**Worked example with films with (100) faces and their ionisation energy, mean nearest-neighbour distance, minimum direct gap and electron affinity**

Each row of the table below is one of 10 films with (100) faces. The columns give the ionisation energy, mean nearest-neighbour distance, minimum direct gap and electron affinity, which we calculated with PBE in VASP 6.6.1.

| crystal | crystal structure | film | ionisation energy (eV) | mean nearest-neighbour distance (Å) | minimum direct gap (eV) | electron affinity (eV) |
|---|---|---|---|---|---|---|
| SnO2(100) | I-4 | 10.0 Å | 7.91 | 1.97 | 1.8 | 6.146 |
| CdSnO3(100) | C2/m | 17.4 Å | 6.82 | 2.10 | 0.7 | 6.083 |
| Cs2PdI2F4(100) | C2/m | 13.3 Å | 6.13 | 2.39 | 0.8 | 5.373 |
| TiO2(100) | Pbcn | 6.9 Å | 7.80 | 1.85 | 2.5 | 5.303 |
| Al2In3Sb3As2(100) | Imm2 | 6.7 Å | 4.71 | 2.67 | 0.6 | 4.558 |
| AlIn2N3(100) | Cmc2_1 | 10.3 Å | 5.16 | 1.98 | 0.8 | 4.372 |
| Pb5Te4Se(100) | C2/m | 19.8 Å | 4.81 | 3.09 | 0.8 | 4.015 |
| LuYV2O8(100) | I-4m2 | 3.6 Å | 7.02 | 1.81 | 3.4 | 3.845 |
| MgZnO2(100) | Ama2 | 4.9 Å | 5.35 | 1.94 | 1.8 | 3.529 |
| MgF2(100) | rutile | 11.7 Å | 9.51 | 1.98 | 6.5 | 3.136 |

Next we compared the minimum direct gap with the mean nearest-neighbour distance. Crystals with a larger minimum direct gap mostly had a smaller mean nearest-neighbour distance, though not in every case. The trend breaks for MgF2(100) and MgZnO2(100). Although the minimum direct gap of MgF2(100) is larger (6.5 eV, compared with 1.8 eV for MgZnO2(100)), the mean nearest-neighbour distance of MgF2(100) is larger (1.98 Å, compared with 1.94 Å). A second case that broke the pattern involved Pb5Te4Se(100) and CdSnO3(100). For Pb5Te4Se(100) we obtained a minimum direct gap of 0.8 eV and a mean nearest-neighbour distance of 3.09 Å, and for CdSnO3(100) a minimum direct gap of 0.7 eV and a mean nearest-neighbour distance of 2.10 Å. So Pb5Te4Se(100) had the larger minimum direct gap, but its mean nearest-neighbour distance was larger.